Table of band gap and formation energy for crystals of space group Pmmm that contain oxygen

Below are 9 crystals of space group Pmmm that contain oxygen with their band gap and formation energy. The values come from PBE calculations run in CP2K. The mean atomic mass is given for reference. It is derived from the formula, not computed.

\begin{tabular}{lrrr}
\hline
crystal & band gap (eV) & formation energy (eV/atom) & mean atomic mass (u) \\
\hline
HfTi2GeO8 & 1.53 & -2.743 & 39.6 \\
ZrSiO4 & 1.37 & -2.666 & 30.6 \\
Hf4SiGeSn2O16 & 1.89 & -2.630 & 54.5 \\
ZrHfGe2O8 & 0.82 & -2.391 & 45.2 \\
TiNbW2O8 & 0.00 & -2.271 & 53.0 \\
TiNbMo2O8 & 0.00 & -2.253 & 38.4 \\
Sr2Zr2Te3O3 & 0.00 & -1.732 & 78.8 \\
SiSn3O8 & 0.78 & -1.622 & 42.7 \\
Pt2RhIrO8 & 0.00 & -0.631 & 67.8 \\
\hline
\end{tabular}

- As a rule here, the formation energy is lower in crystals whose band gap is larger.
- SiSn3O8 and TiNbW2O8 go against this. Although SiSn3O8 has the larger band gap of the two (0.78 eV and 0.00 eV), its formation energy of -1.622 eV/atom is higher than the -2.271 eV/atom of TiNbW2O8.
- Taken as a group, the 3 crystals that contain germanium have a mean band gap of 1.41 eV. The remaining crystals have a mean of 0.36 eV.